Here we look at 10 films with (001) faces. For each one, the table gives the work function, net spin moment per atom and surface energy, calculated with PBEsol using GPAW 26.7.0.

```
crystal       crystal structure    film  work function (eV)  net moment per atom (μB)  surface energy (J/m²)
TiAu2(001)               I4/mmm   8.5 Å                 5.3                      0.05                    1.9
FeB(001)                   Cmcm   8.9 Å                 5.1                      0.65                    3.4
MnSi(001)                 P2_13   8.9 Å                 4.4                      0.76                    2.5
CrGeTe2(001)               Pnnm   6.1 Å                 4.5                      1.01                    0.6
CoRh(001)                  P2/m  18.9 Å                 5.1                      1.04                    2.3
Co3Ni2(001)                C2/m  11.6 Å                 4.6                      1.28                    3.0
Fe3Ni2(001)                Immm  13.1 Å                 4.6                      1.83                    2.6
Fe2Co3(001)                C2/m  11.9 Å                 4.5                      2.03                    3.0
MnSe(001)             rock salt  10.5 Å                 4.1                      2.23                    0.4
Fe(001)                     bcc  12.5 Å                 4.0                      2.30                    3.1
```

There is a tendency here: a larger net spin moment per atom usually goes along with a smaller work function. Here is one case that does not fit: the net spin moment per atom is 1.83 μB for Fe3Ni2(001) and 0.76 μB for MnSi(001), while the work function is 4.6 eV for Fe3Ni2(001) and 4.4 eV for MnSi(001), so Fe3Ni2(001) has the larger work function of the two. The largest net spin moment per atom belongs to Fe(001) (2.30 μB), and the smallest to TiAu2(001) (0.05 μB).